# Point defects in crystals that contain oxygen: calculated maximum shift of a host atom, defect formation energy and outward shift of the neighbours

Below, 12 point defects in crystals that contain oxygen are listed together with their maximum shift of a host atom, defect formation energy and outward shift of the neighbours, which were obtained from SevenNet-0 calculations in SevenNet 0.13.0.

| crystal | crystal structure | defect | max. shift of a host atom (Å) | defect formation energy (eV) | mean outward shift of neighbours (Å) |
|---|---|---|---|---|---|
| GeSnO4 | P2_1/c | Ge-on-Sn antisite, cell of 24 atoms | 0.127 | 0.9 | -0.11 |
| Zr3GeO8 | I-42m | Ge-on-Zr antisite (8-fold site), cell of 24 atoms | 0.247 | 7.6 | -0.05 |
| MgZnCdO3 | Cmc2_1 | O vacancy (next to 1 Cd, 1 Mg and 2 Zn), cell of 23 atoms | 0.798 | 4.2 | -0.03 |
| Bi2BrClO2 | – | Br-on-Cl antisite, sheet, cell of 24 atoms | 0.007 | 0.3 | 0.00 |
| Sr3TiNb2O9 | P-3m1 | Sr vacancy (site 1 of 2), cell of 29 atoms | 0.130 | 2.8 | 0.05 |
| MgAlGaO4 | R3m | Mg-on-Al antisite, cell of 28 atoms | 0.148 | 1.7 | 0.13 |
| Zn6CdO7 | C2/m | Zn vacancy (site 2 of 3), cell of 41 atoms | 0.289 | 3.0 | 0.17 |
| Ba2YTi3O8 | P4/mmm | Ti vacancy (5-fold site), cell of 27 atoms | 0.221 | 1.0 | 0.18 |
| HfIrRu2O8 | Pmmm | O vacancy (next to 3 Ru), cell of 23 atoms | 0.261 | 2.7 | 0.19 |
| RuPbO4 | P-42_1m | Pb-on-Ru antisite, cell of 24 atoms | 0.272 | 1.0 | 0.20 |
| Ti3NbO8 | P2/m | O vacancy (site 1 of 4), cell of 23 atoms | 0.292 | 4.9 | 0.23 |
| ZrTi3O8 | C222 | O vacancy (site 1 of 3), cell of 35 atoms | 0.287 | 4.0 | 0.26 |

Crystals with a higher defect formation energy tend to have a larger maximum shift of a host atom as well. Against the trend, a higher defect formation energy is found for the Ge-on-Zr antisite in Zr3GeO8 than for the Zn vacancy in Zn6CdO7 (7.6 eV and 3.0 eV), whereas the maximum shift of a host atom of the Ge-on-Zr antisite in Zr3GeO8 is smaller: 0.247 Å, compared with 0.289 Å. The lowest defect formation energy was calculated for the Br-on-Cl antisite in Bi2BrClO2 and the highest for the Ge-on-Zr antisite in Zr3GeO8, with values of 0.3 eV and 7.6 eV respectively.

The defects are taken as neutral, and their energies refer to atoms exchanged with the pure elements.